The density and mean nearest-neighbour distance of crystals of space group R3m

This table covers 11 crystals of space group R3m. Their density and mean nearest-neighbour distance were obtained from calculations with r2SCAN+rVV10 in VASP 6.6.1. Unlike the other columns, the mean atomic mass derives from the formula rather than from the calculations.

```
crystal	density (g/cm³)	mean atomic mass (u)	mean nearest-neighbour distance (Å)
MgSnTeS	4.94	76	2.798
Ge2BiSbSe5	6.16	97	2.746
Mg2PBr	2.47	40	2.482
GeBiSbSe4	6.41	103	2.799
ZnCdO2	6.27	52	2.015
MnBiO3	8.35	62	2.007
ScGe2SbTe5	5.88	106	2.873
Ge2BiSbTe5	6.60	124	2.942
Y2Pt2SbAs	9.35	127	2.773
Ge2BiSbS5	5.03	71	2.622
Ge2SnSb2Se6	5.72	89	2.737
```

In most pairs of crystals, the one whose mean atomic mass is higher also has the larger mean nearest-neighbour distance. Ge2BiSbSe5 has a higher mean atomic mass than MgSnTeS (97 u against 76 u), yet its mean nearest-neighbour distance is smaller, at 2.746 Å against 2.798 Å. Replacing one element by the heavier members of its group raises the mean nearest-neighbour distance at every step: Ge2BiSbS5 2.622 Å, Ge2BiSbSe5 2.746 Å, Ge2BiSbTe5 2.942 Å.